# Results for cobalt-doped crystals: density of states near the Fermi level, distance to the site's neighbours and substitution energy

The table lists density of states near the Fermi level, distance to the site's neighbours and substitution energy for 11 cobalt-doped crystals, calculated with PBEsol in the unnamed plane-wave code.

| crystal | crystal structure | defect | DOS within 0.4 eV of the Fermi level (states/eV per atom) | mean distance to neighbours (Å) | substitution energy (eV) |
|---|---|---|---|---|---|
| LiFeP | P4/nmm | Co-doped, cell of 24 atoms | 0.461 | 2.1954 | -0.292 |
| Fe3Ni13 | P-6m2 | Co-doped, cell of 48 atoms | 1.025 | 2.4545 | -0.024 |
| Al4Ni3Rh | P4/mmm | Co-doped, cell of 32 atoms | 0.486 | 2.4589 | 0.171 |
| Mn3Al10 | P6_3/mmc | Co-doped, cell of 26 atoms | 0.504 | 2.5937 | -0.469 |
| ThRu2 | I4_1/amd | Co-doped, +1% biaxial strain in the (001) plane, cell of 24 atoms | 1.137 | 2.6142 | 0.025 |
| FeGe | P2_13 | Co-doped, cell of 32 atoms | 0.815 | 2.6271 | -0.175 |
| VIr3 | Cu3Au type | Co-doped, cell of 32 atoms | 0.664 | 2.6434 | 0.444 |
| In2Pt | antifluorite | Co-doped, cell of 24 atoms | 0.444 | 2.6535 | 1.710 |
| Ir5Sn7 | I4mm | Co-doped, cell of 36 atoms | 0.395 | 2.6829 | 0.370 |
| NbCuPd6 | P4/mmm | Co-doped, cell of 32 atoms | 0.790 | 2.7180 | 0.696 |
| Ti | hcp | Co-doped, cell of 36 atoms | 1.336 | 2.8003 | 0.313 |

Sorting the crystals by density of states near the Fermi level leaves the substitution energies without a clear trend. For the density of states near the Fermi level, the two ends of the table are Co-doped Ir5Sn7 at 0.395 states/eV per atom and Co-doped Ti at 1.336 states/eV per atom.